The 10 crystals of space group P-3m1 that contain tin in the table are listed with their mean nearest-neighbour distance, bulk modulus, transverse speed of sound and Young's modulus. These were obtained from calculations with PET-OMat-S in UPET.

<table>
<tr><th>crystal</th><th>mean nearest-neighbour distance (Å)</th><th>bulk modulus (GPa)</th><th>transverse speed of sound (km/s)</th><th>Young's modulus (GPa)</th></tr>
<tr><td>CoAuSn2</td><td>2.6407</td><td>94.2</td><td>1.901</td><td>98.75</td></tr>
<tr><td>NiAgSn2</td><td>2.6569</td><td>71.3</td><td>1.819</td><td>72.23</td></tr>
<tr><td>CdNiSn2</td><td>2.6858</td><td>63.7</td><td>1.916</td><td>74.11</td></tr>
<tr><td>AgPtSn2</td><td>2.7767</td><td>67.3</td><td>1.391</td><td>52.51</td></tr>
<tr><td>InPdSn2</td><td>2.7906</td><td>53.5</td><td>1.276</td><td>34.67</td></tr>
<tr><td>In2Pd9Sn</td><td>2.8469</td><td>140.9</td><td>1.919</td><td>110.67</td></tr>
<tr><td>Zn2SnTe2Se</td><td>2.8759</td><td>51.0</td><td>1.755</td><td>52.84</td></tr>
<tr><td>Cd2SnTe2Se</td><td>3.0135</td><td>46.2</td><td>1.763</td><td>53.85</td></tr>
<tr><td>Hg2SnTe2Se</td><td>3.0275</td><td>43.2</td><td>1.142</td><td>29.76</td></tr>
<tr><td>SnPb2Te2Se</td><td>3.1664</td><td>41.0</td><td>1.658</td><td>51.89</td></tr>
</table>

Highest value of bulk modulus: In2Pd9Sn, 140.9 GPa. Lowest value: SnPb2Te2Se, 41.0 GPa. Crystals with a larger mean nearest-neighbour distance mostly have a lower bulk modulus. Compare In2Pd9Sn with CdNiSn2: the mean nearest-neighbour distance is 2.8469 Å and 2.6858 Å, so In2Pd9Sn has the larger mean nearest-neighbour distance. The bulk modulus of In2Pd9Sn (140.9 GPa) is nevertheless higher than that of CdNiSn2 (63.7 GPa). Along Zn2SnTe2Se 51.0 GPa, Cd2SnTe2Se 46.2 GPa, Hg2SnTe2Se 43.2 GPa, the bulk modulus drops at each step as one element is replaced by the next in its group.